# Crystals of space group P4/mmm, basal-plane phonon-limited resistivity at 300 K, basal-plane Drude plasma energy and density

The table lists basal-plane phonon-limited resistivity at 300 K, basal-plane Drude plasma energy and density for 16 crystals of space group P4/mmm, all calculated with r2SCAN in the unnamed code.

<table>
<tr><th>crystal</th><th>basal-plane phonon-limited resistivity at 300 K (μΩ cm)</th><th>basal-plane Drude plasma energy (eV)</th><th>density (g/cm³)</th></tr>
<tr><td>Al3Cu2Ru</td><td>6.1</td><td>6.120</td><td>6.5</td></tr>
<tr><td>IrRu</td><td>6.5</td><td>10.157</td><td>17.6</td></tr>
<tr><td>IrW</td><td>7.5</td><td>7.648</td><td>21.0</td></tr>
<tr><td>Al2NiRh</td><td>8.7</td><td>5.569</td><td>7.1</td></tr>
<tr><td>SrAgO2</td><td>9.9</td><td>5.522</td><td>6.4</td></tr>
<tr><td>NbCo2Rh</td><td>10.4</td><td>4.754</td><td>10.3</td></tr>
<tr><td>AlNi2Cu</td><td>10.8</td><td>3.500</td><td>7.7</td></tr>
<tr><td>TiAlRu2</td><td>12.6</td><td>5.397</td><td>8.3</td></tr>
<tr><td>TiAl</td><td>14.5</td><td>5.175</td><td>3.9</td></tr>
<tr><td>AlCuRh2</td><td>14.9</td><td>4.651</td><td>9.5</td></tr>
<tr><td>TiTaC2</td><td>15.6</td><td>6.423</td><td>9.9</td></tr>
<tr><td>ZrHfC2</td><td>16.8</td><td>3.253</td><td>9.5</td></tr>
<tr><td>Ti2AlW</td><td>21.8</td><td>4.444</td><td>7.9</td></tr>
<tr><td>Ti2CuW</td><td>31.0</td><td>4.904</td><td>9.4</td></tr>
<tr><td>Ta2CuW</td><td>35.7</td><td>4.505</td><td>15.9</td></tr>
<tr><td>Y3Zn2Cu</td><td>47.7</td><td>4.071</td><td>5.8</td></tr>
</table>

Of all entries, IrRu shows the highest basal-plane Drude plasma energy (10.157 eV) and ZrHfC2 the lowest (3.253 eV). On the whole, crystals with a higher basal-plane phonon-limited resistivity at 300 K have a lower basal-plane Drude plasma energy, though not without exception. Ti2CuW goes against this: its basal-plane phonon-limited resistivity at 300 K is higher than that of AlNi2Cu (31.0 μΩ cm against 10.8 μΩ cm), yet its basal-plane Drude plasma energy of 4.904 eV is higher than the 3.500 eV of AlNi2Cu. A further case: basal-plane phonon-limited resistivity at 300 K is 15.6 μΩ cm for TiTaC2 and 10.4 μΩ cm for NbCo2Rh, so TiTaC2 has the higher basal-plane phonon-limited resistivity at 300 K. Even so, the basal-plane Drude plasma energy of TiTaC2 (6.423 eV) is higher than that of NbCo2Rh (4.754 eV). Averaged over the 3 crystals that contain ruthenium, the basal-plane Drude plasma energy is 7.225 eV. The remaining crystals average 4.955 eV.